For 12 films that contain cadmium, the surface energy and ionisation energy given below were calculated with PBEsol using Quantum ESPRESSO.

| crystal | crystal structure | film | surface energy (J/m²) | ionisation energy (eV) |
|---|---|---|---|---|
| ZnCd4Te5(11-20) | R3m | 4.5 Å | 0.228 | 5.38 |
| ZnCdO2(100) | Pmn2_1 | 5.1 Å | 0.899 | 5.81 |
| ZnCdSeS(11-20) | P3m1 | 8.0 Å | 0.245 | 5.88 |
| CdSiN2(11-20) | R3m | 6.3 Å | 0.600 | 5.32 |
| Zn4CdSeS4(11-20) | R3m | 7.8 Å | 0.429 | 5.95 |
| Cd2Hg3Te3Se2(100) | Imm2 | 6.8 Å | 0.238 | 5.01 |
| CdPbS2(100) | Pmn2_1 | 7.7 Å | 0.343 | 5.28 |
| Cd4Te2SeS(11-20) | R3m | 8.8 Å | 0.247 | 5.49 |
| Cd3SeS2(010) | Imm2 | 6.3 Å | 0.450 | 5.65 |
| Mg2CdO3(010) | Immm | 6.7 Å | 0.750 | 5.06 |
| Cd3HgTe4(010) | Cm | 11.5 Å | 0.213 | 5.24 |
| BaCd2Sb2(10-11) | P-3m1 | 7.3 Å | 0.319 | 3.78 |

Sorting the crystals by surface energy gives no clear pattern in their ionisation energy.